## Crystals that contain fluorine: entropy at 298 K, transverse speed of sound and mean nearest-neighbour distance

The table lists entropy at 298 K, transverse speed of sound and mean nearest-neighbour distance for 16 crystals that contain fluorine, calculated with PBEsol in VASP.

```
crystal,entropy at 298 K (J/(K·mol of atoms)),transverse speed of sound (km/s),mean nearest-neighbour distance (Å)
PbBrF (P4/nmm),43,1.56,2.7480
AuF (I4_1/amd),41,0.92,2.0666
Ag2F (CdI2 type),39,1.61,2.4513
CaAgTeF (P4/nmm),38,2.08,2.6233
Ba3PbF8 (Pm-3m),33,2.10,2.5987
KAuF4 (I4/mcm),32,1.41,2.0629
KNa3F4 (Pm-3m),31,3.10,2.4367
CaCd3F8 (Pm-3m),27,2.46,2.3403
Sr3CaF8 (Pm-3m),26,2.94,2.4213
CdPdF6 (R-3),26,1.81,1.9567
ZnF2 (rutile),26,2.69,2.0279
RbKMg2F6 (Fm-3m),25,3.59,2.1772
ZnPdF6 (R-3),23,2.36,1.9338
AlGaF6 (R-3),19,3.71,1.8231
Mg4H3F5 (Imm2),16,4.10,1.9608
Mg2H3F (Imma),13,4.37,1.9351
```

Across the table, the transverse speed of sound ranges from 0.92 km/s for AuF to 4.37 km/s for Mg2H3F. A higher transverse speed of sound mostly goes with a lower entropy at 298 K in this set. An exception is KNa3F4: its transverse speed of sound is higher than that of ZnPdF6 (3.10 km/s against 2.36 km/s), but its entropy at 298 K is higher (31 J/(K·mol of atoms) against 23 J/(K·mol of atoms)). A further exception is Ag2F: its transverse speed of sound is higher than that of KAuF4 (1.61 km/s against 1.41 km/s), yet its entropy at 298 K is higher (39 J/(K·mol of atoms) against 32 J/(K·mol of atoms)). Splitting the table into the 3 crystals that contain magnesium and the rest gives a mean transverse speed of sound of 4.02 km/s for the first group and 2.21 km/s for the second.